**Poisson's ratio, Young's modulus, transverse speed of sound and bulk modulus of crystals that contain iron from calculation**

The Poisson's ratio, Young's modulus, transverse speed of sound and bulk modulus shown in the table for 8 crystals that contain iron are not measured but computed, using MACE-MPA-0 as implemented in MACE.

```json
[
  {"crystal": "Fe4Ni3", "structure": "C2/m", "Poisson's ratio": 0.376, "Young's modulus (GPa)": 138.9, "transverse speed of sound (km/s)": 2.48, "bulk modulus (GPa)": 186},
  {"crystal": "Fe6NiPt", "structure": "P4/mmm", "Poisson's ratio": 0.355, "Young's modulus (GPa)": 173.1, "transverse speed of sound (km/s)": 2.55, "bulk modulus (GPa)": 199},
  {"crystal": "ScIn3Fe2S8", "structure": "R-3m", "Poisson's ratio": 0.336, "Young's modulus (GPa)": 74.3, "transverse speed of sound (km/s)": 2.58, "bulk modulus (GPa)": 75},
  {"crystal": "Fe3Pd", "structure": "Immm", "Poisson's ratio": 0.332, "Young's modulus (GPa)": 167.7, "transverse speed of sound (km/s)": 2.68, "bulk modulus (GPa)": 166},
  {"crystal": "MnFeCo", "structure": "Fmm2", "Poisson's ratio": 0.213, "Young's modulus (GPa)": 162.5, "transverse speed of sound (km/s)": 2.82, "bulk modulus (GPa)": 95},
  {"crystal": "Fe3Co2Ni6Pt", "structure": "Pm", "Poisson's ratio": 0.305, "Young's modulus (GPa)": 224.1, "transverse speed of sound (km/s)": 2.95, "bulk modulus (GPa)": 192},
  {"crystal": "MnFe2", "structure": "C2/m", "Poisson's ratio": 0.216, "Young's modulus (GPa)": 218.2, "transverse speed of sound (km/s)": 3.22, "bulk modulus (GPa)": 128},
  {"crystal": "FePdSi2", "structure": "P2_1", "Poisson's ratio": 0.314, "Young's modulus (GPa)": 212.6, "transverse speed of sound (km/s)": 3.30, "bulk modulus (GPa)": 191}
]
```

Crystals with a higher Poisson's ratio tend to have a lower transverse speed of sound, although this is a tendency rather than a strict rule. A counterexample is provided by FePdSi2, whose Poisson's ratio of 0.314 is higher than the 0.213 of MnFeCo, while its transverse speed of sound (3.30 km/s) is nevertheless higher than the 2.82 km/s of MnFeCo. The two ends of the table in transverse speed of sound are FePdSi2, with 3.30 km/s, and Fe4Ni3, with 2.48 km/s, the former having the highest transverse speed of sound and the latter the lowest transverse speed of sound.